## Bulk modulus and effective hole mass in a set of crystals of space group C2

For 12 crystals of space group C2, the bulk modulus and effective hole mass were obtained from PBE calculations carried out with VASP 6.6.1, and the results are collected in the following table.

```
crystal     bulk modulus (GPa)  hole mass (mₑ)
Si2Se3S                     21             1.1
Si2CO6                      81             2.7
Ga6AsP5                     74             0.2
Mg2C2S3O3                   35             3.7
Y2TaNbO8                   142             1.8
HfSi2O6                     27             4.0
ScInGe2O7                  134             1.6
Na2BiSbO4                   36             1.0
Si3Pb2C5                   156             0.5
Al6SbAs2P3                  70             0.3
Si3CO8                      34             2.2
Si2SeS3                     23             1.3
```

In these data the effective hole mass shows no consistent dependence on the bulk modulus. For the 7 crystals that contain oxygen, the effective hole mass averages 2.4 mₑ. The other crystals have a mean value of 0.7 mₑ. The extremes of the effective hole mass in this set are HfSi2O6, at 4.0 mₑ, and Ga6AsP5, at 0.2 mₑ, the former being the largest and the latter the smallest.